The maximum atomic spin moment and gap between filled and empty levels in this table came from PBEsol calculations run in GPAW, one for each of the 6 point defects in crystals that contain bismuth. All the crystal structures had been relaxed beforehand with PBE, and those were the structures the calculations used.

```
crystal	crystal structure	defect	max. spin moment of an atom (μB)	gap between filled and empty levels (eV)
BiFeO3	R3c	Pb-doped, cell of 30 atoms	3.628	0.000
AlFe2BiO6	R3	Pb-doped, cell of 40 atoms	3.644	0.101
TiWBi2O8	C2	12.5% N	0.271	0.530
Li2NbBiO6	R-3	16.7% P	0.273	0.393
LiBiO3	R-3c	16.7% N	0.345	0.439
BiSbSe3	–	25% Mn, sheet	3.581	0.000
```

When we lined up gap between filled and empty levels against maximum atomic spin moment, the crystals with a larger gap between filled and empty levels mostly had a smaller maximum atomic spin moment, though not in every case. Pb-doped AlFe2BiO6 and BiSbSe3 with 25% Mn were among the cases that broke the trend. With 0.101 eV, Pb-doped AlFe2BiO6 had a gap between filled and empty levels that was larger than the 0.000 eV of BiSbSe3 with 25% Mn, and still its maximum atomic spin moment of 3.644 μB was larger than the 3.581 μB of BiSbSe3 with 25% Mn.